The volume per atom, elastic constant C11 and density listed here for 8 crystals of space group P-3m1 are calculated values. We obtained them with PET-MAD-S 1.6 in UPET 0.3.1. Unlike the other columns, the mean atomic mass does not come from the calculations but from the formula of each crystal.

```
crystal,volume per atom (Å³),mean atomic mass (u),C11 (GPa),density (g/cm³)
TiMoN2,9.897,42.96,454.8,7.2
Al6Cu2Ru,16.234,43.34,173.1,4.4
ZrMoN2,11.263,53.80,379.5,7.9
HfMoN2,11.077,75.61,386.9,11.3
TaMoN2,10.416,76.23,459.1,12.2
Sb3Se2S,25.024,92.55,86.3,6.1
CaPb2P2,27.833,103.29,76.4,6.2
CsTlI2,50.252,147.77,15.0,4.9
```

- The elastic constant C11 ranges from 15.0 GPa for CsTlI2 to 459.1 GPa for TaMoN2.
- As a rule, the elastic constant C11 is lower where the volume per atom is larger. This is a tendency, not a strict law.
- Compare TaMoN2 with TiMoN2. Although TaMoN2 has the larger volume per atom (10.416 Å³, against 9.897 Å³), its elastic constant C11 of 459.1 GPa is higher than the 454.8 GPa of TiMoN2.
- Moving one element down a group of the periodic table gives TiMoN2 454.8 GPa, ZrMoN2 379.5 GPa, HfMoN2 386.9 GPa. Here the elastic constant C11 shows no steady trend.